## Maximum zone-centre phonon frequency without LO shift and formation energy for a set of crystals that contain aluminium

The table below lists maximum zone-centre phonon frequency without LO shift and formation energy for 11 crystals that contain aluminium. All values were calculated with PBEsol in VASP 6.6.1.

```
crystal        structure  max. phonon at Γ, no LO shift (cm⁻¹)  formation energy (eV/atom)
BaZrAl2O6         P4/mmm                                   856                       -3.00
AlN             P4_2/mnm                                   806                       -1.48
Y4AlN5            I4/mmm                                   782                       -1.61
AlInCd2O5       P6_3/mmc                                   696                       -1.50
AlIn2N3           Cmc2_1                                   683                       -0.52
Al4SbAsN2          P-42m                                   677                       -0.48
AlSbAsP           Pmn2_1                                   434                       -0.05
Al2Ga2AsP3            Pm                                   430                       -0.45
Al4GaSb4P            R3m                                   414                       -0.15
VAl              WC type                                   368                       -0.14
AlNiCu      half-Heusler                                   306                        0.04
```

As a general tendency, the formation energy is lower in crystals whose maximum zone-centre phonon frequency without LO shift is higher. An exception appears for AlSbAsP and Al4GaSb4P, where AlSbAsP has the higher maximum zone-centre phonon frequency without LO shift (434 cm⁻¹ against 414 cm⁻¹) but a higher formation energy (-0.05 eV/atom against -0.15 eV/atom). The 4 crystals that contain nitrogen have a mean maximum zone-centre phonon frequency without LO shift of 737 cm⁻¹, compared with 501 cm⁻¹ for the rest.